This table covers 12 crystals of space group I4_1/amd that contain oxygen. Its columns give the band gap, volume per atom and formation energy. The numbers come from r2SCAN calculations run in VASP 6.6.1.

<table>
<tr><th>crystal</th><th>band gap (eV)</th><th>volume per atom (Å³)</th><th>formation energy (eV/atom)</th></tr>
<tr><td>CaO2</td><td>0.000</td><td>16.9</td><td>-1.3699</td></tr>
<tr><td>AuO2</td><td>0.000</td><td>13.7</td><td>0.2444</td></tr>
<tr><td>IrO2</td><td>0.000</td><td>12.3</td><td>-0.6290</td></tr>
<tr><td>NbO2</td><td>0.000</td><td>11.8</td><td>-2.7771</td></tr>
<tr><td>ZnHgO2</td><td>0.000</td><td>12.3</td><td>-0.8257</td></tr>
<tr><td>Cu2PbO2</td><td>0.943</td><td>15.0</td><td>-0.7257</td></tr>
<tr><td>CaCrO4</td><td>2.394</td><td>13.8</td><td>-2.4684</td></tr>
<tr><td>CaZnO2</td><td>3.010</td><td>11.9</td><td>-2.3687</td></tr>
<tr><td>HfTiO4</td><td>4.047</td><td>12.1</td><td>-3.5275</td></tr>
<tr><td>ThGeO4</td><td>4.635</td><td>14.4</td><td>-3.0636</td></tr>
<tr><td>LuTaO4</td><td>4.863</td><td>14.2</td><td>-3.3973</td></tr>
<tr><td>BaWO4</td><td>4.929</td><td>19.3</td><td>-2.8353</td></tr>
</table>

There is a tendency in the table. Crystals with a larger band gap generally show a lower formation energy. It holds for most crystals, but not necessarily for all. Not every crystal follows this trend. Compare Cu2PbO2 with NbO2. Cu2PbO2 has the larger band gap of the two, 0.943 eV against 0.000 eV. Yet its formation energy is higher, -0.7257 eV/atom against -2.7771 eV/atom.